The table lists the band gaps of 11 crystals of space group Cmcm, calculated with LDA in GPAW. Structural relaxation had been done separately, with PBE. The mean atomic mass was not a calculated result but followed from the formula.

| crystal | mean atomic mass (u) | band gap (eV) |
|---|---|---|
| NaLiH4Cl2O2 | 14 | 4.761 |
| Ba4BiAs | 139 | 0.000 |
| MgTi2O5 | 25 | 2.661 |
| FeBi | 132 | 0.000 |
| Au2PbP2 | 133 | 0.000 |
| HgIrO3 | 88 | 0.000 |
| KZrCuS3 | 48 | 0.549 |
| Ga2Tl2Te3S | 120 | 0.431 |
| NaH2ClO | 15 | 4.611 |
| KAuO2 | 67 | 1.315 |
| Ba4BiP | 132 | 0.000 |

Crystals with a higher mean atomic mass mostly had a smaller band gap. This did not hold for Ga2Tl2Te3S and HgIrO3. Ga2Tl2Te3S had a higher mean atomic mass (120 u, against 88 u for HgIrO3), and yet its band gap was larger: 0.431 eV against 0.000 eV. The mean band gap was 2.670 eV for the 5 crystals that contain oxygen, against 0.163 eV for the rest.